This table gives calculated values of the work function, maximum atomic spin moment and density of states near the Fermi level for 9 films with (0001) faces. The calculations were carried out with r2SCAN in the unnamed plane-wave code. All structures had first been relaxed using PBE, and these calculations start from the relaxed geometries.

| crystal | crystal structure | film | work function (eV) | max. spin moment of an atom (μB) | DOS within 0.2 eV of the Fermi level (states/eV per atom) |
|---|---|---|---|---|---|
| Co5Ag2(0001) | – | 14 Å, Ag at the surface | 4.822 | 1.935 | 0.687 |
| Co5Ni2(0001) | – | 14 Å, Ni at the surface | 4.676 | 1.983 | 0.856 |
| Co(0001) | – | 14 Å, Co at the surface | 4.968 | 2.000 | 0.741 |
| Fe3Co2(0001) | R-3m | 12.3 Å | 4.369 | 2.882 | 0.541 |
| Fe2Co5(0001) | – | 14 Å, Fe at the surface | 4.863 | 2.927 | 0.959 |
| Fe3CoNi(0001) | – | 8 Å, Ni at the surface | 4.432 | 3.016 | 0.702 |
| Fe3CoPd(0001) | – | 8 Å, Pd at the surface | 4.399 | 3.141 | 0.675 |
| Fe2Ni9Pt(0001) | P-3m1 | 6.2 Å | 5.043 | 3.327 | 0.717 |
| MnFe3Co(0001) | – | 8 Å, Mn at the surface | 3.543 | 4.036 | 0.591 |

- A higher density of states near the Fermi level usually goes together with a larger work function in this table.
- The comparison of Co5Ni2(0001) with Fe2Ni9Pt(0001) runs against this pattern. Although Co5Ni2(0001) has a higher density of states near the Fermi level (0.856 states/eV per atom versus 0.717 states/eV per atom), its work function of 4.676 eV is smaller than that of Fe2Ni9Pt(0001) (5.043 eV).
- The values of work function span the interval between MnFe3Co(0001), at 3.543 eV, and Fe2Ni9Pt(0001), at 5.043 eV.